Below are mean nearest-neighbour distance and density of 8 crystals of space group Pmma that contain silicon, calculated with PET-OMat-S using UPET 0.3.1. The mean atomic mass is not a computed result, it follows from the formula.

| crystal | mean atomic mass (u) | mean nearest-neighbour distance (Å) | density (g/cm³) |
|---|---|---|---|
| TiSiO4 | 23 | 1.6874 | 1.86 |
| WSiO5 | 42 | 1.8319 | 5.82 |
| TiNbSi4 | 42 | 2.5171 | 4.75 |
| HfNiSi2 | 73 | 2.4501 | 8.12 |
| HfPtSi2 | 107 | 2.5732 | 10.93 |
| FeRuSi4 | 45 | 2.3565 | 5.49 |
| ZrPtSi2 | 86 | 2.5721 | 8.55 |
| HfTaSi4 | 79 | 2.5565 | 8.31 |

HfPtSi2 has the largest mean nearest-neighbour distance (2.5732 Å), TiSiO4 the smallest (1.6874 Å). Where the mean atomic mass is higher, the mean nearest-neighbour distance is mostly larger as well. One exception is FeRuSi4. Its mean atomic mass is higher than that of TiNbSi4 (45 u vs 42 u), but its mean nearest-neighbour distance is smaller (2.3565 Å vs 2.5171 Å).